The table lists electron affinity, ionisation energy and minimum direct gap for 15 sheets that contain bromine. All values were calculated with HSE06 in VASP 6.6.1. Structure relaxation was done separately, with PBE+D3(BJ).

\begin{tabular}{lrrrr}
\hline
crystal & form & electron affinity (eV) & ionisation energy (eV) & minimum direct gap (eV) \\
\hline
Mg2BrCl3 & single layer & 1.9 & 8.77 & 6.92 \\
MgBr2 & 4 layers & 2.4 & 8.12 & 5.79 \\
CdBr2 & 3 layers & 3.8 & 8.03 & 4.18 \\
LiCuBr2 & single layer & 2.6 & 6.71 & 4.13 \\
SbBrO & single layer & 4.8 & 7.39 & 3.69 \\
SbBr3 & single layer & 4.0 & 7.24 & 3.39 \\
ZrBrN & turned 180°, Br over N & 4.3 & 6.84 & 3.13 \\
NbAlBr2N2 & single layer & 4.1 & 6.19 & 3.00 \\
AuBr & 2 layers & 3.4 & 6.03 & 2.70 \\
MgGeBr6 & single layer & 5.3 & 7.94 & 2.67 \\
NbIBrO & single layer & 4.2 & 6.09 & 1.89 \\
GaCuBr4 & single layer & 4.5 & 6.25 & 1.85 \\
TiBrN & single layer & 5.3 & 6.93 & 1.62 \\
MoTe4Br & 2 layers & 3.9 & 5.30 & 1.45 \\
Nb3Br8 & 2 layers & 4.3 & 4.61 & 0.33 \\
\hline
\end{tabular}

Ionisation energy and minimum direct gap tend to move together. Where the ionisation energy is higher, the minimum direct gap is mostly larger. MgGeBr6 goes against this. Its ionisation energy is higher than that of LiCuBr2, 7.94 eV against 6.71 eV. Yet its minimum direct gap is smaller: 2.67 eV against 4.13 eV. The same happens with TiBrN and NbAlBr2N2. Here TiBrN has a higher ionisation energy (6.93 eV, compared with 6.19 eV for NbAlBr2N2). Its minimum direct gap, however, is smaller. The values are 1.62 eV for TiBrN and 3.00 eV for NbAlBr2N2. The largest minimum direct gap belongs to Mg2BrCl3 (6.92 eV). The smallest minimum direct gap belongs to Nb3Br8 (0.33 eV).